## Table of maximum shift of a host atom, outward shift of the neighbours, defect formation energy and gap between filled and empty levels for point defects in crystals that contain gallium

Listed are 6 point defects in crystals that contain gallium with their maximum shift of a host atom, outward shift of the neighbours, defect formation energy and gap between filled and empty levels, as calculated by PBEsol in Quantum ESPRESSO.

```
crystal     crystal structure                                      defect  max. shift of a host atom (Å)  mean outward shift of neighbours (Å)  defect formation energy (eV)  gap between filled and empty levels (eV)
Al2GaP3                  P3m1          P-on-Ga antisite, cell of 24 atoms                            0.0                                   0.0                           2.5                                      0.00
YScGaN3                  P3m1          Y-on-Ga antisite, cell of 24 atoms                            0.1                                   0.1                          -2.4                                      0.35
AlGaAsP                   R3m         As-on-Al antisite, cell of 28 atoms                            0.2                                   0.1                           2.5                                      0.21
Al3Ga2InN6                 Cm  Al vacancy (site 2 of 3), cell of 35 atoms                            0.3                                   0.2                           9.3                                      0.03
Ga5SbAs4                  R3m  As vacancy (site 4 of 4), cell of 29 atoms                            0.5                                  -0.4                           2.9                                      0.00
GaIn4As5                  R3m  As vacancy (site 4 of 5), cell of 29 atoms                            0.6                                  -0.3                           2.3                                      0.00
```

A general tendency is seen: as the gap between filled and empty levels becomes larger, the outward shift of the neighbours mostly becomes larger too. An exception is seen for the Y-on-Ga antisite in YScGaN3 and the Al vacancy in Al3Ga2InN6: the Y-on-Ga antisite in YScGaN3 has the larger gap between filled and empty levels of the two (0.35 eV against 0.03 eV), yet its outward shift of the neighbours is smaller (0.1 Å against 0.2 Å).